**Computed values for crystals of space group Fmm2: mean nearest-neighbour distance and lattice parameter b**

The following table gathers 21 crystals of space group Fmm2. For each of them, the mean nearest-neighbour distance and lattice parameter b were obtained by calculation with HSE06 in the unnamed plane-wave code.

| crystal | mean nearest-neighbour distance (Å) | b (Å) |
|---|---|---|
| SiGe4Sn3C8 | 1.9906 | 6.6590 |
| AlB3As2P2 | 2.0607 | 6.9593 |
| Al3BAs2P2 | 2.1792 | 7.6048 |
| Nb4CN3 | 2.2114 | 5.9223 |
| Nb4C3N | 2.2342 | 6.0293 |
| ZnAg2GeSe2S2 | 2.3725 | 7.9198 |
| ZnCu2SnSe2S2 | 2.3741 | 7.9244 |
| ZnCu2PbSe2S2 | 2.3867 | 8.0088 |
| CdAg2GeSe2S2 | 2.3952 | 8.2547 |
| CdCu2SnSe2S2 | 2.4092 | 8.1404 |
| V3MoSi2 | 2.4683 | 8.0784 |
| Ti3MoSi2 | 2.5413 | 8.4085 |
| TiTa3Si2 | 2.5824 | 8.7194 |
| Ta3NbSi2 | 2.5963 | 8.7225 |
| ZrTa2MoSi2 | 2.6064 | 8.7841 |
| HfTa3Si2 | 2.6226 | 8.8923 |
| ZrTa3Si2 | 2.6290 | 8.9164 |
| Zr3WSi2 | 2.6797 | 8.8410 |
| Zr3MoSi2 | 2.6826 | 8.8519 |
| AlCu2Sn3 | 2.7588 | 9.3547 |
| Co2SnPb3 | 2.7664 | 9.1154 |

Of all the crystals in the table, Co2SnPb3 has the largest mean nearest-neighbour distance, 2.7664 Å, and SiGe4Sn3C8 the smallest, 1.9906 Å. A larger mean nearest-neighbour distance mostly goes together with a larger lattice parameter b in this table, although some crystals depart from this. Nb4CN3 is an exception: its mean nearest-neighbour distance is larger than that of SiGe4Sn3C8 (2.2114 Å against 1.9906 Å), yet its lattice parameter b is smaller, 5.9223 Å against 6.6590 Å. Along the series TiTa3Si2 2.5824 Å, ZrTa3Si2 2.6290 Å, HfTa3Si2 2.6226 Å, in which a single element moves down its group, the mean nearest-neighbour distance does not change monotonically.